Calculated values of volume per atom and minimum direct gap are tabulated for 9 crystals that contain selenium. The method is SCAN and the program VASP. The mean atomic mass needs no calculation beyond the formula itself.

```
crystal       structure  volume per atom (Å³)  minimum direct gap (eV)  mean atomic mass (u)
Mg2SeS              R3m                24.179                    3.418                    40
MgPbSeS           P-6m2                23.300                    1.385                    86
TiGeSn2Se4S4         C2                28.211                    1.294                    67
ZrPbSeO2         P4/mmm                18.881                    1.285                    82
Pb3Te2Se          P-3m1                32.486                    0.814                   159
SnSe2             Fd-3m                27.014                    0.729                    92
Cd4TeSe2S            Pm                29.168                    0.612                    96
Ge2TeSe            R-3m                24.108                    0.249                    88
Ge3Te2Se           C2/m                24.785                    0.199                    92
```

The extremes of minimum direct gap are Mg2SeS with 3.418 eV and Ge3Te2Se with 0.199 eV. There is a general tendency for the minimum direct gap to decrease as the mean atomic mass increases. Pb3Te2Se and Ge2TeSe go against this: Pb3Te2Se has the higher mean atomic mass (159 u against 88 u), yet its minimum direct gap is larger (0.814 eV against 0.249 eV). The 4 crystals that contain tellurium have a mean minimum direct gap of 0.468 eV. The others average 1.622 eV.